We calculated the degree of spin polarisation near the Fermi level and formation energy of 6 crystals of space group P4mm using r2SCAN as implemented in VASP 6.6.1, and the results are collected in the following table.

| crystal | degree of spin polarisation (%) | formation energy (eV/atom) |
|---|---|---|
| Ti2Cu5AgW2 | 8.92 | 0.1354 |
| Mn2AlGaPb2 | 31.56 | 0.0226 |
| Mn2AlGaSn2 | 34.21 | −0.0929 |
| FeCoNi2 | 63.61 | −0.0363 |
| Al5CoNi3Cu | 2.86 | −0.5873 |
| TiFeNiPt | 65.85 | −0.4425 |

Among the crystals in the table, Ti2Cu5AgW2 has the highest formation energy (0.1354 eV/atom), whereas Al5CoNi3Cu has the lowest (−0.5873 eV/atom). The formation energy does not follow the degree of spin polarisation near the Fermi level in any evident way across this set. A mean formation energy of −0.3554 eV/atom is found for the 3 crystals that contain nickel, against 0.0217 eV/atom for the remaining crystals.